The table below gives the mean nearest-neighbour distance, formation energy and band gap of 7 crystals that contain selenium, calculated with PBE in VASP.

| crystal | structure | mean nearest-neighbour distance (Å) | formation energy (eV/atom) | band gap (eV) |
|---|---|---|---|---|
| CoPtSeO | R3m | 2.07 | -0.31 | 0.000 |
| Co2Pd2Te2SeS | P3m1 | 2.54 | -0.16 | 0.000 |
| Ta4InTe4Se4 | F-43m | 2.63 | -0.54 | 0.000 |
| CdPbSeS | P6_3mc | 2.69 | -0.49 | 1.136 |
| Mg4Te3Se | P-43m | 2.70 | -0.96 | 2.079 |
| Cs2SeBr6 | Fm-3m | 2.91 | -1.07 | 1.916 |
| Sr3CaSe4 | Cmmm | 3.08 | -2.05 | 2.179 |

Crystals with a larger band gap tend, on the whole, to have a larger mean nearest-neighbour distance as well. For Mg4Te3Se and Cs2SeBr6 the tendency is reversed. The band gap is 2.079 eV for Mg4Te3Se and 1.916 eV for Cs2SeBr6, while the mean nearest-neighbour distance is 2.70 Å and 2.91 Å, so that the mean nearest-neighbour distance of Mg4Te3Se is smaller despite its larger band gap.